The following table gives elastic constant C11, minimum optical phonon frequency and elastic constant C12 for 6 crystals that contain zirconium. Each value is a calculated one. The method is r2SCAN, and the program is the unnamed code.

| crystal | C11 (GPa) | min. optical phonon at Γ (cm⁻¹) | C12 (GPa) |
|---|---|---|---|
| Zr3RuN4 (I4/mmm) | 498 | −99.1 | 137 |
| Zr2HfNbN4 (P-6m2) | 526 | 102.2 | 153 |
| ZrNb3N4 (P-6m2) | 584 | 115.5 | 195 |
| ZrNb2MoN4 (P-6m2) | 564 | 105.5 | 198 |
| ZrHfCO (P4/mmm) | 386 | 161.3 | 221 |
| ZrTi2NbN4 (P4mm) | 497 | 147.3 | 232 |

The elastic constant C12 and the minimum optical phonon frequency tend to rise together. A higher elastic constant C12 usually goes with a higher minimum optical phonon frequency. ZrNb2MoN4 and ZrNb3N4 break the pattern. The elastic constant C12 is 198 GPa for ZrNb2MoN4 and 195 GPa for ZrNb3N4. The minimum optical phonon frequency is 105.5 cm⁻¹ for ZrNb2MoN4 and 115.5 cm⁻¹ for ZrNb3N4, so that of ZrNb2MoN4 is lower. The minimum optical phonon frequency ranges from −99.1 cm⁻¹ for Zr3RuN4 to 161.3 cm⁻¹ for ZrHfCO. In the table, a negative frequency stands for an imaginary one. An imaginary frequency means the structure is not stable in this form.